### Comparing volume per atom, density and formation energy in crystals that contain ruthenium

The table below collects the volume per atom, density and formation energy for 15 crystals that contain ruthenium, computed with SevenNet-0 in SevenNet 0.13.0. Keep in mind that the mean atomic mass is not an output of the calculations, because the formula fixes it.

```
crystal             structure  volume per atom (Å³)  mean atomic mass (u)  density (g/cm³)  formation energy (eV/atom)
Ca2LaRuO6                C2/m                  14.2                    42             4.86                       -2.39
SrRuO3       cubic perovskite                  12.6                    47             6.23                       -1.77
Al6Ni3Rh2Ru              Pmm2                  12.9                    54             6.91                       -0.83
Sr2HfRuO6                C2/m                  13.2                    55             6.91                       -2.60
RuSi                CsCl type                  12.7                    65             8.44                       -0.61
Nb3Ru2C2N3               Amm2                  10.7                    55             8.45                       -0.17
YRu2                 P6_3/mmc                  18.0                    97             8.94                       -0.32
Co3Cu5Ru2               P-6m2                  12.1                    70             9.56                        0.10
TiCoRhRu                 Pmmm                  13.5                    78             9.56                       -0.39
NbRu                CsCl type                  16.2                    97             9.95                       -0.19
Co6Ag5Ru3                P3m1                  14.2                    85            10.02                        0.25
RuGe                CsCl type                  14.3                    87            10.05                       -0.22
FeRu                     R-3m                  12.2                    78            10.71                        0.09
PdIrRu2Si2              P-6m2                  13.7                    93            11.23                       -0.39
Ag3Ru7                  P-6m2                  15.1                   103            11.31                        0.16
```

- Of all the crystals here, Co6Ag5Ru3 gives the highest formation energy, 0.25 eV/atom, and Sr2HfRuO6 the lowest formation energy, -2.60 eV/atom.
- There's a trend here: go to a higher density and the formation energy tends to be higher too.
- Take PdIrRu2Si2 and Co3Cu5Ru2, though. The density of PdIrRu2Si2 is higher, 11.23 g/cm³ to 9.56 g/cm³, but its formation energy, at -0.39 eV/atom, is lower than the 0.10 eV/atom of Co3Cu5Ru2.